## Crystals that contain sulfur, calculated band gap and density

Calculations with optB88-vdW in VASP gave band gap and density for 14 crystals that contain sulfur, as tabulated below.

```
crystal         structure  band gap (eV)  density (g/cm³)
SiS2                 Ibam           2.57            2.097
ZnS           zinc blende           1.97            4.037
SnS2                Fd-3m           0.99            4.232
MoS2             P6_3/mmc           0.90            4.843
Ga2SeS              P-6m2           0.83            4.396
SnSeS                P3m1           0.70            5.078
SiSeS                P3m1           0.64            3.792
PbS             rock salt           0.48            7.413
Pb2SeS             P4/mmm           0.36            7.684
PtS              P4_2/mmc           0.28            9.881
Sn4TeSe2S          P4/mmm           0.00            5.798
MoSO               P4/nmm           0.00            5.643
NbSnS4              P-6m2           0.00            4.413
Mg2Hg2TeSe2S           Pm           0.00            5.491
```

Density and band gap tend to move in opposite directions: where density is higher, band gap is usually smaller. Compare PbS and NbSnS4: PbS has the higher density (7.413 g/cm³, 4.413 g/cm³), yet its band gap of 0.48 eV is larger than that of NbSnS4, 0.00 eV. Pb2SeS and Mg2Hg2TeSe2S also break the tendency. Pb2SeS has the higher density of the two, 7.684 g/cm³ against 5.491 g/cm³, but its band gap of 0.36 eV is larger than the 0.00 eV of Mg2Hg2TeSe2S.